**Calculated volume per atom and minimum optical phonon frequency for crystals that contain barium**

The table below lists the volume per atom and minimum optical phonon frequency of 10 crystals that contain barium, calculated with PET-MAD-S 1.6 in UPET 0.3.1. Note on the columns: the mean atomic mass is obtained from the formula, not from the calculations.

| crystal | structure | mean atomic mass (u) | volume per atom (Å³) | min. optical phonon at Γ (cm⁻¹) |
|---|---|---|---|---|
| Ba2NbSbSe6 | P-3m1 | 96 | 29.7 | -70.43 |
| Ba2LaTaO6 | C2/m | 69 | 16.2 | 50.93 |
| BaSrO2 | R-3m | 64 | 19.1 | 78.40 |
| BaSnO3 | cubic perovskite | 61 | 14.1 | 130.43 |
| Ba4ClF7 | Pm | 60 | 20.6 | 36.43 |
| BaMoO3 | cubic perovskite | 56 | 13.2 | 144.94 |
| BaGa2H2 | P-3m1 | 56 | 17.5 | 98.66 |
| BaTiO3 | R3m | 47 | 13.0 | 171.56 |
| BaSO4 | Cmcm | 39 | 16.9 | 29.27 |
| BaNa4N2 | I4_1/amd | 37 | 21.6 | -93.32 |

At one end of the volume per atom range stands Ba2NbSbSe6 with 29.7 Å³. At the other end stands BaTiO3 with 13.0 Å³. A higher minimum optical phonon frequency mostly goes with a smaller volume per atom in this table. Compare BaSrO2 and BaSO4: the minimum optical phonon frequency is 78.40 cm⁻¹ for BaSrO2 and 29.27 cm⁻¹ for BaSO4, so BaSrO2 has the higher minimum optical phonon frequency. Its volume per atom, however, is larger: 19.1 Å³ against 16.9 Å³. A further exception is BaGa2H2. Its minimum optical phonon frequency is higher than that of Ba2LaTaO6 (98.66 cm⁻¹ against 50.93 cm⁻¹), yet its volume per atom is larger (17.5 Å³ against 16.2 Å³). Of the crystals in the table, 6 contain oxygen. Their mean volume per atom is 15.4 Å³, against 22.4 Å³ for the others.

Negative entries in the phonon table are to be read as imaginary frequencies. An imaginary frequency indicates that the structure, as given, is not stable.